Computed band gap and formation energy for crystals that contain tellurium

Here are the band gap and formation energy I calculated for 10 crystals that contain tellurium, using mBEEF as implemented in VASP 6.6.1.

```
crystal      structure  band gap (eV)  formation energy (eV/atom)
GaAgHg2Te4       I-42m          0.000                      -0.307
Sc2GeTe2Se2       R-3m          0.000                      -0.614
Al2CuAgTe4         I-4          1.609                      -0.463
MgCdTe2         Pmc2_1          2.116                      -0.791
GeBi2Te2Se2       R-3m          0.000                       0.084
Al2HgTe4         P-42m          1.036                      -0.487
Ga2TeS2         I4_1md          2.624                      -0.648
Ga2TeSe2        I4_1md          2.273                      -0.550
Cs8TeSeS2         C2/m          2.320                      -1.203
Al2CdTe4         P-42m          1.912                      -0.568
```

The highest formation energy belongs to GeBi2Te2Se2 and the lowest formation energy belongs to Cs8TeSeS2, with values of 0.084 eV/atom and -1.203 eV/atom. The formation energy and the band gap broadly run against each other here, so that a higher formation energy usually comes with a smaller band gap. Not every pair fits, though. Al2CuAgTe4 has a formation energy of -0.463 eV/atom and Sc2GeTe2Se2 one of -0.614 eV/atom, so Al2CuAgTe4 is the one with the higher formation energy, and still its band gap of 1.609 eV is larger than the 0.000 eV of Sc2GeTe2Se2.